The surface energy relative to the bulk and H2, minimum direct gap, ionisation energy and electron affinity of films that contain silicon from calculations

For 7 films that contain silicon, we compute the surface energy relative to the bulk and H2, minimum direct gap, ionisation energy and electron affinity with r2SCAN, using the unnamed plane-wave code, and collect the results in the table below.

```
crystal	crystal structure	film	surface energy against bulk and H2 (J/m²)	minimum direct gap (eV)	ionisation energy (eV)	electron affinity (eV)
Si3Sn(010)	Fmm2	9.6 Å, H-capped	0.32	1.2	4.64	3.7
SiSn(010)	Cm	8.4 Å, H-capped	0.21	1.2	4.70	3.5
Si2Sn(101)	I4_1/amd	4.0 Å, H-capped	0.21	1.5	4.85	3.4
Si5C(100)	I-4m2	3.6 Å, H-capped	-0.19	1.2	4.49	3.3
SiGe(11-20)	wurtzite	9.9 Å, H-capped	0.24	2.1	4.72	3.1
SiGe3Sn2(11-20)	P3m1	4.2 Å, H-capped	0.29	2.2	5.08	3.1
SiC(10-10)	P6_3mc	10.7 Å, H-capped	-0.01	3.0	5.17	2.2
```

The 4 crystals that contain tin have a mean minimum direct gap of 1.5 eV, while the others average 2.1 eV. As a rule, the table shows a higher ionisation energy for crystals whose minimum direct gap is larger. The trend breaks for SiGe(11-20) and Si2Sn(101). Although the minimum direct gap of SiGe(11-20) is larger (2.1 eV, compared with 1.5 eV for Si2Sn(101)), the ionisation energy of SiGe(11-20) is lower (4.72 eV, compared with 4.85 eV).